Results for films that contain zinc: mean nearest-neighbour distance, electron affinity, band gap and ionisation energy

Below are 8 films that contain zinc with their mean nearest-neighbour distance, electron affinity, band gap and ionisation energy. All values were calculated with LDA in Quantum ESPRESSO 7.5.

```
crystal          crystal structure                    film  mean nearest-neighbour distance (Å)  electron affinity (eV)  band gap (eV)  ionisation energy (eV)
ZnHgF4(100)                      –  10 Å, F at the surface                                2.047                   6.651          1.291                     7.9
ZnSiAsP(11-20)                 R3m                   3.8 Å                                2.210                   4.507          1.360                     5.9
MgZn2O3(100)                  C2/m                  13.4 Å                                2.043                   4.363          0.553                     4.9
ZnHgTeSe(11-20)                R3m                   8.5 Å                                2.503                   4.343          1.062                     5.4
ZnO(100)                  P4_2/mnm                   5.6 Å                                1.843                   4.232          1.439                     5.7
Zn2GeS4(101)                 I-42m                  14.0 Å                                2.220                   4.010          2.378                     6.4
Li3Zn2SbO6(010)               C2/m                   9.0 Å                                1.980                   3.469          2.579                     6.0
ZnS(11-20)                     R3m                   3.7 Å                                2.214                   3.384          2.986                     6.4
```

ZnHgF4(100) has the largest electron affinity in the table, at 6.651 eV, and ZnS(11-20) the smallest, at 3.384 eV. If you compare two crystals, the one with the larger electron affinity usually has the smaller band gap. ZnHgF4(100) goes against this: its electron affinity is larger than that of MgZn2O3(100) (6.651 eV against 4.363 eV), yet its band gap is larger (1.291 eV against 0.553 eV).